### Formation energy, minimum direct gap and density of crystals of space group Cm: calculated values

This table contains 12 crystals of space group Cm. Their formation energy, minimum direct gap and density were computed in VASP with PBEsol.

| crystal | formation energy (eV/atom) | minimum direct gap (eV) | density (g/cm³) |
|---|---|---|---|
| Zn3CdHg2Te6 | -0.2903 | 0.3 | 6.56 |
| AlGa2P2N | -0.4637 | 0.4 | 4.01 |
| Ga4As3F3 | -1.1474 | 0.8 | 5.01 |
| Si4PbC5 | 0.1527 | 1.0 | 5.44 |
| Zn2GeO3 | -1.2932 | 1.7 | 5.58 |
| Y2GaN3 | -1.1888 | 1.7 | 5.29 |
| Sc2AlIn2N5 | -0.9578 | 1.9 | 6.17 |
| ScBiO3 | -2.3632 | 2.4 | 7.28 |
| Mg2MoSiO7 | -2.5840 | 2.6 | 3.59 |
| ScGa2B3N6 | -0.7376 | 2.7 | 4.69 |
| Hf2TiGeO8 | -2.9603 | 3.1 | 6.49 |
| Y2HfGeO7 | -3.1546 | 4.4 | 5.47 |

Where the formation energy is higher, the minimum direct gap is mostly smaller. An exception is found in ScGa2B3N6 and Zn2GeO3: the formation energy of ScGa2B3N6 is higher (-0.7376 eV/atom against -1.2932 eV/atom), yet its minimum direct gap is larger (2.7 eV against 1.7 eV).

The 5 crystals that contain oxygen have a mean formation energy of -2.4711 eV/atom. For the others, the mean is -0.6618 eV/atom. The highest formation energy in the table is found for Si4PbC5 (0.1527 eV/atom), the lowest for Y2HfGeO7 (-3.1546 eV/atom).